## Films that contain gallium: ionisation energy and band gap

Here are ionisation energy and band gap for 19 films that contain gallium. None of these are measured. They were calculated with HSE06@PBE in GPAW. Geometry: relaxed with r2SCAN before the calculations shown here.

| crystal | crystal structure | film | ionisation energy (eV) | band gap (eV) |
|---|---|---|---|---|
| Li3Al2GaO6(010) | C2/m | 12.8 Å | 7.3 | 5.17 |
| GaB2N3(100) | Imm2 | 6.8 Å | 6.7 | 3.37 |
| LiGaSe2(110) | I-42d | 8.3 Å | 6.7 | 3.36 |
| AlGa2N3(100) | Imm2 | 6.3 Å | 6.6 | 3.12 |
| Al2GaAsP2(11-20) | P3m1 | 3.9 Å | 6.3 | 2.84 |
| Al4GaAs5(010) | Cm | 4.0 Å | 6.0 | 2.58 |
| AlGa2As2P(010) | Cm | 4.0 Å | 5.9 | 2.54 |
| AlGa3P2N2(010) | Cm | 8.8 Å | 6.0 | 2.30 |
| AlGaSbAs(11-20) | P3m1 | 4.2 Å | 5.7 | 2.24 |
| Al4GaSb4As(010) | Cm | 4.3 Å | 5.5 | 2.06 |
| AlGa2InP4(010) | Cm | 5.9 Å | 6.1 | 1.88 |
| AlGa2As3(11-20) | P3m1 | 8.0 Å | 5.5 | 1.72 |
| Ga2Te5(100) | I4/m | 11.8 Å | 5.9 | 1.71 |
| Al2GaN3(11-20) | P-3m1 | 8.7 Å | 5.5 | 1.71 |
| AlGaAsP(010) | Cm | 17.7 Å | 5.7 | 1.70 |
| YGaIn2N4(010) | Cm | 8.9 Å | 5.1 | 1.57 |
| GaIn2AsP2(010) | Imm2 | 18.4 Å | 5.3 | 1.40 |
| Al2GaInSb2P2(010) | Cm | 6.2 Å | 5.3 | 1.08 |
| AlGaBAs3(11-20) | P3m1 | 5.8 Å | 4.9 | 0.92 |

Li3Al2GaO6(010) has the largest band gap, at 5.17 eV. AlGaBAs3(11-20) has the smallest, at 0.92 eV. Crystals with a larger band gap mostly have a higher ionisation energy as well. Compare AlGa2As2P(010) with AlGa2InP4(010). AlGa2As2P(010) has the larger band gap: 2.54 eV against 1.88 eV. Its ionisation energy is lower, though: 5.9 eV against 6.1 eV. 4 crystals here contain indium. Their mean band gap is 1.48 eV. For the others, it is 2.49 eV.